# Calculated minimum optical phonon frequency and density of crystals that contain lithium

The table lists the minimum optical phonon frequency and density of 11 crystals that contain lithium. All values were calculated with PET-OMAD-S in UPET 0.3.1.

<table>
<tr><th>crystal</th><th>structure</th><th>min. optical phonon at Γ (cm⁻¹)</th><th>density (g/cm³)</th></tr>
<tr><td>CsLiPb2Br6</td><td>P4/mmm</td><td>-159.93</td><td>4.293</td></tr>
<tr><td>LiInS2</td><td>Pmmm</td><td>-49.16</td><td>3.248</td></tr>
<tr><td>LiI</td><td>wurtzite</td><td>26.38</td><td>3.498</td></tr>
<tr><td>BaLi3GaTe4</td><td>P-43m</td><td>41.56</td><td>4.182</td></tr>
<tr><td>LiZn2Al2</td><td>P4/nmm</td><td>52.63</td><td>3.671</td></tr>
<tr><td>LiBe2GeSn</td><td>P4/nmm</td><td>59.30</td><td>4.502</td></tr>
<tr><td>Li3PS4</td><td>I-42m</td><td>96.95</td><td>1.956</td></tr>
<tr><td>Li2MgPb</td><td>Heusler</td><td>116.73</td><td>5.333</td></tr>
<tr><td>LiCd2Pt</td><td>Heusler</td><td>124.19</td><td>10.595</td></tr>
<tr><td>Li2CdIr</td><td>F-43m</td><td>145.94</td><td>8.792</td></tr>
<tr><td>LiRhO2</td><td>R-3m</td><td>166.45</td><td>6.322</td></tr>
</table>

There is a clear tendency here. Where the density is higher, the minimum optical phonon frequency is usually higher too. CsLiPb2Br6 and Li3PS4 go against this. CsLiPb2Br6 has the higher density (4.293 g/cm³ against 1.956 g/cm³), yet its minimum optical phonon frequency is lower (-159.93 cm⁻¹ against 96.95 cm⁻¹). Some frequencies here may be negative. Those are imaginary, and they mean the structure does not hold in this form.